# Results for crystals of space group Cm, band gap and formation energy

For 9 crystals of space group Cm, I calculated band gap and formation energy with r2SCAN in VASP, and the table collects them.

\begin{tabular}{lrr}
\hline
crystal & band gap (eV) & formation energy (eV/atom) \\
\hline
Al4In2P5N & 0.3 & -0.5433 \\
VSb3N5 & 0.0 & 0.2161 \\
ZrTaV4 & 0.0 & -0.0057 \\
Nb3AsP2 & 0.0 & -0.9950 \\
Al4CoPd4 & 0.0 & -0.6546 \\
PtGeSb2TeSe4 & 0.0 & -0.1253 \\
Ni3Sn3Bi & 0.0 & -0.1072 \\
TiTaNbAl9 & 0.0 & -0.4344 \\
Hg5PbSe3S3 & 0.2 & -0.2426 \\
\hline
\end{tabular}

Formation energy and band gap show no clear relation here. Mean formation energy: −0.5441 eV/atom for the 3 crystals that contain aluminium, −0.2099 eV/atom for all the others. VSb3N5 has the highest formation energy here (0.2161 eV/atom), and Nb3AsP2 the lowest (−0.9950 eV/atom).